Films that contain cadmium and their electron affinity, ionisation energy and band gap

The electron affinity, ionisation energy and band gap shown here for 6 films that contain cadmium were obtained by calculation, with PW91 as the method and VASP as the program. The structures used here were not relaxed with the same method. They had been relaxed earlier with PBE.

```
crystal          crystal structure    film  electron affinity (eV)  ionisation energy (eV)  band gap (eV)
ZnCdTe2(11-20)                 R3m   4.5 Å                     3.4                   5.478            2.1
MgCdO2(110)                 P4/mmm  11.5 Å                     3.9                   4.265            0.4
CaCd2As2(11-20)              P-3m1   8.9 Å                     3.9                   4.311            0.4
CdS(110)               zinc blende   8.4 Å                     4.4                   6.060            1.7
ZnCdO2(11-20)                  R3m   6.9 Å                     4.9                   5.799            0.9
CdSO4(100)                  Pmn2_1  13.2 Å                     4.9                   7.701            2.8
```

As a rule, though not a strict one, the crystals with a higher ionisation energy are also those with a larger band gap. CdS(110) does not fit this tendency: its ionisation energy is higher than that of ZnCdTe2(11-20) (6.060 eV against 5.478 eV), yet its band gap is smaller (1.7 eV against 2.1 eV). Of all the crystals listed, CdSO4(100) has the highest ionisation energy (7.701 eV) and MgCdO2(110) the lowest (4.265 eV).